The table below lists work function, surface energy and density of states near the Fermi level for 9 films that contain nickel, calculated with WC in SIESTA 5.4.2.

| crystal | crystal structure | film | work function (eV) | surface energy (J/m²) | DOS within 0.2 eV of the Fermi level (states/eV per atom) |
|---|---|---|---|---|---|
| CoNi2(0001) | P-3m1 | 12.0 Å | 4.9 | 2.461 | 1.26 |
| NiPtSi2(100) | Pmn2_1 | 8.8 Å | 4.9 | 1.979 | 0.45 |
| NiTe(10-10) | NiAs type | 13.8 Å | 4.6 | 0.797 | 0.67 |
| VNi2(001) | Immm | 3.8 Å | 4.5 | 3.481 | 2.04 |
| Al2CoNi(100) | P2_1 | 13.7 Å | 4.4 | 2.150 | 0.68 |
| FeNi(110) | P4/mmm | 7.0 Å | 4.3 | 3.071 | 1.04 |
| NiRu(11-20) | R-3m | 7.9 Å | 4.3 | 3.127 | 1.84 |
| Al2NiAg(11-20) | R-3m | 4.2 Å | 4.2 | 1.648 | 0.71 |
| Fe3Ni2(10-11) | R-3m | 9.9 Å | 4.2 | 3.033 | 1.18 |

In most cases, the crystal with the higher surface energy also has the higher density of states near the Fermi level. FeNi(110) goes against this: its surface energy is higher than that of CoNi2(0001) (3.071 J/m² against 2.461 J/m²), yet its density of states near the Fermi level is lower (1.04 states/eV per atom against 1.26 states/eV per atom). The surface energy of VNi2(001) is the highest in the set (3.481 J/m²), and that of NiTe(10-10) is the lowest (0.797 J/m²).